The table below lists the Fermi velocity and density of states near the Fermi level of 7 crystals that contain antimony, calculated with RPBE in PySCF 2.15.1. Structural relaxation was carried out separately, using PBEsol, before the properties were calculated. The mean atomic mass in the table is not a calculated result but follows directly from the chemical formula.

<table>
<tr><th>crystal</th><th>structure</th><th>mean atomic mass (u)</th><th>mean Fermi velocity (×10⁵ m/s)</th><th>DOS within 0.2 eV of the Fermi level (states/eV per atom)</th></tr>
<tr><td>GaBSbAs</td><td>P3m1</td><td>69.3</td><td>8.41</td><td>0.41</td></tr>
<tr><td>BiSb</td><td>NiAs type</td><td>165.4</td><td>7.59</td><td>0.41</td></tr>
<tr><td>InAuSb2</td><td>P3m1</td><td>138.8</td><td>6.53</td><td>0.52</td></tr>
<tr><td>BiSb</td><td>zinc blende</td><td>165.4</td><td>5.84</td><td>0.50</td></tr>
<tr><td>CrSb</td><td>NiAs type</td><td>86.9</td><td>4.98</td><td>0.50</td></tr>
<tr><td>DyNiSb</td><td>half-Heusler</td><td>114.3</td><td>0.28</td><td>4.56</td></tr>
<tr><td>AlGaSbN</td><td>Pmm2</td><td>58.1</td><td>7.70</td><td>0.30</td></tr>
</table>

GaBSbAs tops the table for Fermi velocity with 8.41 ×10⁵ m/s, while DyNiSb comes last with 0.28 ×10⁵ m/s. Sorting the table by density of states near the Fermi level shows the Fermi velocity generally decreasing, with some exceptions. InAuSb2 and CrSb go against this tendency. InAuSb2 has the higher density of states near the Fermi level (0.52 states/eV per atom against 0.50 states/eV per atom), yet its Fermi velocity is higher (6.53 ×10⁵ m/s against 4.98 ×10⁵ m/s).